Computed maximum zone-centre phonon frequency without LO shift, formation energy and Debye temperature for crystals that contain gallium

For 11 crystals that contain gallium I have computed the maximum zone-centre phonon frequency without LO shift, formation energy and Debye temperature with LDA, using GPAW. The results are collected in the table below.

```
crystal                max. phonon at Γ, no LO shift (cm⁻¹)  formation energy (eV/atom)  elastic Debye temperature (K)
AlGa2P2N (I-4m2)                                     531.34                      -0.380                         491.76
Al2GaSbAs2 (I-4m2)                                   371.05                      -0.283                         329.03
GaAlAs2 (P3m1)                                       360.79                      -0.382                         353.83
GaAs (wurtzite)                                      274.88                      -0.304                         335.07
GaInAs2 (P3m1)                                       254.67                      -0.227                         277.41
Ga2NiRu (P4/mmm)                                     250.63                      -0.400                         425.04
AlGaAu (half-Heusler)                                239.35                      -0.403                         237.25
GaIn2SbAs2 (I-4m2)                                   239.06                      -0.158                         242.53
Ga3InSb4 (P-4m2)                                     222.45                      -0.116                         236.91
GaInSb2 (P-4m2)                                      207.82                      -0.105                         220.87
ZnGaAu (half-Heusler)                                167.57                      -0.226                         132.89
```

Of the crystals in the table, AlGa2P2N has the highest Debye temperature, 491.76 K, and ZnGaAu the lowest, 132.89 K. On the whole, crystals with a higher maximum zone-centre phonon frequency without LO shift also have a higher Debye temperature, although the rule is not without exceptions. I note an exception in Al2GaSbAs2 and Ga2NiRu. Although Al2GaSbAs2 has a higher maximum zone-centre phonon frequency without LO shift (371.05 cm⁻¹) than Ga2NiRu (250.63 cm⁻¹), its Debye temperature of 329.03 K is lower than the 425.04 K found for Ga2NiRu. The maximum zone-centre phonon frequency without LO shift hardly distinguishes GaInAs2 from Ga2NiRu, being 254.67 cm⁻¹ and 250.63 cm⁻¹ respectively. Their Debye temperature does: 277.41 K for GaInAs2, 425.04 K for Ga2NiRu.